The band gap, density and mean nearest-neighbour distance of crystals that contain selenium from calculation

Below are the band gap, density and mean nearest-neighbour distance of 20 crystals that contain selenium, obtained from PBE calculations in VASP. The mean atomic mass is independent of the calculations, being determined by the formula.

| crystal | band gap (eV) | mean atomic mass (u) | density (g/cm³) | mean nearest-neighbour distance (Å) |
|---|---|---|---|---|
| Cd6Se5S (Cm) | 0.526 | 91.8 | 5.226 | 2.65 |
| LaGaSe3 (R3c) | 1.792 | 89.1 | 4.551 | 2.48 |
| Pb2TeSe (P2/m) | 0.507 | 155.2 | 7.885 | 3.16 |
| Zn6TeSe5 (R32) | 0.000 | 76.2 | 6.171 | 2.63 |
| VCu3Se4 (P-43m) | 0.815 | 69.7 | 5.137 | 2.39 |
| Y2SeO2 (I4/mmm) | 2.117 | 57.8 | 5.362 | 2.44 |
| Mg3Cd3Se4S2 (Cm) | 1.488 | 65.8 | 4.048 | 2.54 |
| Pb10TeSeS8 (P-1) | 0.527 | 126.8 | 7.462 | 2.99 |
| PtSnSe (P2_13) | 0.374 | 130.9 | 10.110 | 2.64 |
| LiGaSeS (Cm) | 0.170 | 46.9 | 3.498 | 2.32 |
| Li2Se3C (P6_3/mcm) | 0.000 | 43.8 | 3.792 | 2.18 |
| Ni5CuSe6 (R-3) | 0.000 | 69.2 | 7.282 | 2.50 |
| Zn4SeS3 (P-43m) | 1.729 | 54.6 | 4.317 | 2.38 |
| MgCd3Se2S2 (P-42m) | 1.180 | 72.9 | 4.469 | 2.56 |
| Mg2Zn3Cd2Se7 (R3m) | 0.849 | 73.0 | 4.609 | 2.54 |
| RuSe2 (rutile) | 0.000 | 86.3 | 6.953 | 2.46 |
| Li2Se3C (C2/m) | 0.214 | 43.8 | 3.090 | 2.14 |
| Cu2HgSiSe4 (I-4) | 0.000 | 84.0 | 5.942 | 2.42 |
| Zn3Cd3Te4Se2 (P3m1) | 0.179 | 100.1 | 5.416 | 2.65 |
| Cd4TeSe3 (Amm2) | 0.235 | 101.8 | 5.387 | 2.71 |

Pb2TeSe has the largest mean nearest-neighbour distance in the table, at 3.16 Å, and Li2Se3C (C2/m) the smallest, at 2.14 Å. Crystals with a higher mean atomic mass tend to have a larger mean nearest-neighbour distance as well. Compared with Mg3Cd3Se4S2, Cu2HgSiSe4 has a higher mean atomic mass (84.0 u against 65.8 u) but a smaller mean nearest-neighbour distance (2.42 Å against 2.54 Å), contrary to the trend.

Calculated with PBE, band gaps tend to fall short of measured ones.